## A table of films that contain aluminium with their ionisation energy, minimum direct gap and electron affinity

The table below lists the ionisation energy, minimum direct gap and electron affinity of 9 films that contain aluminium, as calculated with HSE06@PBE in GPAW 26.7.0. The geometries were not optimized anew: they had been relaxed beforehand with PBEsol.

| crystal | crystal structure | film | ionisation energy (eV) | minimum direct gap (eV) | electron affinity (eV) |
|---|---|---|---|---|---|
| YAlO3(11-20) | P3m1 | 8.3 Å | 5.931 | 4.4 | 1.585 |
| GaAlN2(11-20) | – | 8 Å, Ga at the surface | 6.590 | 3.4 | 3.163 |
| GaAlSb2(11-20) | R3m | 8.7 Å | 4.939 | 1.5 | 3.793 |
| GaAlAs2(11-20) | R3m | 16.0 Å | 5.485 | 1.8 | 3.943 |
| Al2SiGeO7(010) | Cm | 3.9 Å | 7.098 | 3.0 | 4.136 |
| Al4GaP5(100) | I-4 | 13.0 Å | 5.958 | 1.7 | 4.509 |
| Al2GaAsP2(010) | Imm2 | 5.9 Å | 5.641 | 1.5 | 4.777 |
| AlGa2As2P(010) | Imm2 | 5.9 Å | 5.779 | 1.3 | 4.834 |
| Al2GaP3(11-20) | P3m1 | 5.8 Å | 6.075 | 1.3 | 4.920 |

A larger minimum direct gap is generally accompanied by a smaller electron affinity in this table. One exception is Al2SiGeO7(010). Its minimum direct gap of 3.0 eV exceeds the 1.5 eV of GaAlSb2(11-20), while its electron affinity, at 4.136 eV, is larger than that of GaAlSb2(11-20), at 3.793 eV. The mean electron affinity is 4.760 eV among the 4 crystals that contain phosphorus and 3.324 eV among the rest. Of the crystals in the table, Al2GaP3(11-20) has the largest electron affinity, at 4.920 eV, and YAlO3(11-20) the smallest, at 1.585 eV.